# Calculated mean nearest-neighbour distance, band gap and energy above the bulk of sheets that contain aluminium

The following table gives the mean nearest-neighbour distance, band gap and energy above the bulk of 6 sheets that contain aluminium. Every value in it was calculated with r2SCAN+D3(BJ) in the unnamed plane-wave code.

| crystal | form | mean nearest-neighbour distance (Å) | band gap (eV) | energy above the bulk (J/m²) |
|---|---|---|---|---|
| Al2Si4O11 | 2 layers | 1.6281 | 5.051 | 0.26 |
| AlCl3 | 2 layers | 2.3218 | 6.080 | 0.20 |
| Al2Se5 | single layer | 2.4103 | 1.819 | 0.28 |
| AlIn3Se4 | 4 layers | 2.5414 | 1.710 | 0.38 |
| AlGaTe2 | single layer | 2.5719 | 2.146 | 0.24 |
| Al2GaTe3 | 2 layers | 2.5743 | 1.894 | 0.24 |

As a rough rule, the larger the band gap, the lower the energy above the bulk, with some exceptions. Compare Al2Si4O11 and Al2GaTe3. The band gap is 5.051 eV for Al2Si4O11 and 1.894 eV for Al2GaTe3, the energy above the bulk 0.26 J/m² and 0.24 J/m². Here the crystal with the larger band gap has the higher energy above the bulk, contrary to the trend. Of the crystals in the table, AlIn3Se4 has the highest energy above the bulk (0.38 J/m²) and AlCl3 the lowest (0.20 J/m²).